The data cover 8 crystals that contain cobalt. Their Fermi velocity and density of states near the Fermi level were computed in VASP at the rSCAN level. Before these calculations, all structures were relaxed with PBEsol. The mean atomic mass was taken from the formula, not from the calculations.

| crystal | mean Fermi velocity (×10⁵ m/s) | mean atomic mass (u) | DOS within 0.2 eV of the Fermi level (states/eV per atom) |
|---|---|---|---|
| CrCo2 (I4/mmm) | 2.8 | 56.62 | 1.338 |
| CoRh (P3m1) | 3.2 | 80.92 | 1.159 |
| Co2RhRu (P3m1) | 3.6 | 80.46 | 0.996 |
| CoSi (CsCl type) | 3.3 | 43.51 | 0.406 |
| TiCo (WC type) | 2.3 | 53.40 | 1.283 |
| Fe3Co (P4/mmm) | 5.1 | 56.62 | 0.346 |
| CoRh (R-3m) | 4.2 | 80.92 | 1.054 |
| FeCo (Cmmm) | 5.5 | 57.39 | 0.520 |

The highest Fermi velocity in the table belongs to FeCo, at 5.5 ×10⁵ m/s. The lowest belongs to TiCo, at 2.3 ×10⁵ m/s. In most cases, the crystal with the higher Fermi velocity has the lower density of states near the Fermi level. Some pairs break this pattern. Against the trend, the density of states near the Fermi level of CoRh (R-3m) is higher than that of CoSi, at 1.054 states/eV per atom against 0.406 states/eV per atom. This holds although the Fermi velocity of CoRh (R-3m) is higher, at 4.2 ×10⁵ m/s against 3.3 ×10⁵ m/s.